Table of density, minimum direct gap, effective electron mass and mean nearest-neighbour distance for crystals of three elements

Each row holds one of 8 crystals of three elements. The columns give density, minimum direct gap, effective electron mass and mean nearest-neighbour distance. The values come from calculations with PBEsol in VASP.

```
crystal            density (g/cm³)  minimum direct gap (eV)  electron mass (mₑ)  mean nearest-neighbour distance (Å)
ScBiO3 (Cc)                  7.423                      2.7                 0.5                                 2.11
MoPb2O5 (C2/m)               7.118                      2.9                 1.1                                 1.97
Lu2CdSe4 (spinel)            6.888                      0.6                 0.1                                 2.67
ZnCd4Te5 (Cm)                5.827                      0.7                 0.1                                 2.74
Sc3In5N8 (P-42m)             5.678                      1.2                 0.3                                 2.11
SnPbS4 (I-4)                 4.576                      0.8                 0.2                                 2.43
CdSiP2 (I-42d)               4.012                      1.2                 0.3                                 2.33
SiCO4 (P6_3mc)               2.154                      5.8                 0.6                                 1.41
```

Of the crystals in the table, ZnCd4Te5 has the largest mean nearest-neighbour distance, at 2.74 Å. The smallest mean nearest-neighbour distance belongs to SiCO4, at 1.41 Å. Crystals with a larger mean nearest-neighbour distance mostly have a smaller minimum direct gap. The rule has exceptions. One exception is ZnCd4Te5. Its mean nearest-neighbour distance of 2.74 Å exceeds the 2.67 Å of Lu2CdSe4. Its minimum direct gap, 0.7 eV, is nevertheless larger than the 0.6 eV of Lu2CdSe4.